# Net spin moments per atom of crystals of four elements

For 9 crystals of four elements, the net spin moments per atom were calculated with PBEsol, using CP2K. The results are given in the following table. Before these calculations, the structures were relaxed with rev-vdW-DF2, which is not the method used here. The mean atomic mass in the table is not a result of the calculations. It follows directly from the chemical formula.

| crystal | structure | mean atomic mass (u) | net moment per atom (μB) |
|---|---|---|---|
| NiSnP2Se6 | C2 | 71.32 | 0.00 |
| ZrPtMoSe6 | R3 | 95.12 | 0.00 |
| TiSi3SnC3 | P3m1 | 35.86 | 0.04 |
| TaVW2S8 | Imm2 | 71.34 | 0.08 |
| ZrTiVS6 | P3m1 | 42.49 | 0.11 |
| TiPtMoSe6 | R3 | 90.30 | 0.19 |
| VPbAsN | P3m1 | 86.77 | 0.28 |
| Cr2SBr2O | Pmm2 | 51.98 | 1.00 |
| MnFeAsCl | Pmm2 | 55.29 | 1.02 |

For the 3 entries that contain selenium, the mean net spin moment per atom comes to 0.06 μB. The rest of the table averages 0.42 μB. Within this set, the mean atomic mass gives no clear indication of the net spin moment per atom.